For 11 films with (111) faces, the table gives the density of states near the Fermi level and maximum atomic spin moment as obtained from LDA (VWN) calculations carried out with FLEUR. These calculations start from structures relaxed with PBEsol, not with the method used for the properties themselves.

| crystal | crystal structure | film | DOS within 0.2 eV of the Fermi level (states/eV per atom) | max. spin moment of an atom (μB) |
|---|---|---|---|---|
| Fe7Ru2(111) | – | 7 Å, Ru at the surface | 1.5 | 2.36 |
| Fe(111) | – | 7 Å, Fe at the surface | 1.4 | 2.58 |
| Fe3W(111) | Cu3Au type | 6.2 Å | 1.3 | 1.26 |
| Fe7Ni2(111) | – | 7 Å, Ni at the surface | 1.3 | 2.55 |
| Fe3Pt(111) | Cu3Au type | 8.5 Å | 1.3 | 2.71 |
| TiAg3(111) | Cu3Au type | 4.7 Å | 1.3 | 0.89 |
| Fe7Co2(111) | – | 7 Å, Co at the surface | 1.3 | 2.38 |
| Ni2Ag3Pt3(111) | – | 9 Å, Pt at the surface | 1.2 | 0.51 |
| FeCo3(111) | Cu3Au type | 6.0 Å | 1.1 | 2.62 |
| Co(111) | fcc | 16.0 Å | 1.1 | 1.70 |
| FePd3(111) | Cu3Au type | 4.4 Å | 1.0 | 3.25 |

The density of states near the Fermi level does not follow the maximum atomic spin moment in any recognisable way here. Among the entries, 8 crystals contain iron. Their maximum atomic spin moment averages 2.46 μB, while the others average 1.03 μB. Although the maximum atomic spin moment is almost equal for Fe(111) (2.58 μB) and FeCo3(111) (2.62 μB), the density of states near the Fermi level differs markedly, 1.4 states/eV per atom against 1.1 states/eV per atom. Of the crystals listed, FePd3(111) has the largest maximum atomic spin moment, 3.25 μB, and Ni2Ag3Pt3(111) the smallest, 0.51 μB.